For each of 8 crystals that contain gallium, bulk modulus and minimum optical phonon frequency are given. These were obtained with SevenNet-0+D3(BJ), run in SevenNet.

```
crystal             bulk modulus (GPa)  min. optical phonon at Γ (cm⁻¹)
Al3Ga4As7 (C2)                    68.4                               73
GaInCu2O4 (Pmma)                 143.3                               32
GaSBr (Pmmn)                      26.5                              -54
GaIn3Se4 (Pm)                     31.9                               32
Ga4SiSnO10 (Amm2)                181.6                               78
AlGaSbN3 (Cc)                    127.1                              104
GaInTe2 (P-6m2)                   25.2                               12
Li2AlGaO4 (C222_1)                91.6                               85
```

The minimum optical phonon frequency ranges from -54 cm⁻¹ for GaSBr to 104 cm⁻¹ for AlGaSbN3. A higher bulk modulus mostly goes with a higher minimum optical phonon frequency here.

The trend is not followed by GaInCu2O4 and Li2AlGaO4. The bulk modulus of GaInCu2O4 is higher (143.3 GPa, against 91.6 GPa for Li2AlGaO4), while the minimum optical phonon frequency of GaInCu2O4, at 32 cm⁻¹, is lower than the 85 cm⁻¹ of Li2AlGaO4. Averaged over the 3 crystals that contain aluminium, the minimum optical phonon frequency is 87 cm⁻¹. Over the remaining crystals it is 20 cm⁻¹.

Negative frequencies in the table denote imaginary modes. They indicate that the structure is not stable in this form. Whether each of these crystals can be made is not shown by such calculations, and some are known only on paper.